We calculated the distance to the site's neighbours and change in volume per atom of 9 point defects in crystals that contain oxygen with PBE. The runs were done in VASP 6.6.1. The table shows the results.

```
crystal	crystal structure	defect	mean distance to neighbours (Å)	change in volume (%)
HgSb2O6	P-31m	P-doped, cell of 27 atoms	1.75	-4.250
HfGeO4	I4_1/a	25% Al	1.81	-0.217
MgZn4O5	Cm	Ga-doped, cell of 30 atoms	1.91	0.783
WO3	P4/nmm	12.5% Nb	1.94	1.029
ReWO6	Fm-3m	Nb-doped, cell of 32 atoms	1.96	0.843
MgZn3O4	Pm	12.5% N	1.98	-0.301
HfO2	P4_2/nmc	Sn-doped, cell of 24 atoms	2.03	0.566
TaNO	P2_1/c	S-doped, cell of 24 atoms	2.36	5.027
BaSrNb2O6	Fm-3m	K-doped, cell of 40 atoms	2.94	-0.375
```

In this table, the change in volume per atom does not follow the distance to the site's neighbours in any clear way. The change in volume per atom is largest for S-doped TaNO (5.027 %) and smallest for P-doped HgSb2O6 (-4.250 %).